Crystals that contain yttrium, effective electron mass and band gap

Below are 9 crystals that contain yttrium with their effective electron mass and band gap. I computed every value in SIESTA 5.4.2 at the WC level. The structures used here had already been relaxed with PBE. I should point out that these calculations say nothing about whether every crystal listed can actually be made. Some are known only on paper.

<table>
<tr><th>crystal</th><th>electron mass (mₑ)</th><th>band gap (eV)</th></tr>
<tr><td>Na2YAuCl6 (Fm-3m)</td><td>0.373</td><td>2.13</td></tr>
<tr><td>La2YAl3O9 (P-3m1)</td><td>0.511</td><td>3.14</td></tr>
<tr><td>La2LuYO6 (P3m1)</td><td>1.681</td><td>3.30</td></tr>
<tr><td>LaY2Al3O9 (P-3m1)</td><td>0.486</td><td>2.95</td></tr>
<tr><td>LaYAl2O6 (I-42m)</td><td>0.638</td><td>3.60</td></tr>
<tr><td>YSc2In2N5 (R3m)</td><td>0.533</td><td>1.19</td></tr>
<tr><td>YAlSi2O7 (C2/m)</td><td>0.488</td><td>4.40</td></tr>
<tr><td>LaYSc2O6 (Pm)</td><td>1.072</td><td>3.19</td></tr>
<tr><td>LuYSi2O7 (C2/m)</td><td>0.482</td><td>4.69</td></tr>
</table>

I could not find a clear link between the effective electron mass and the band gap in these data.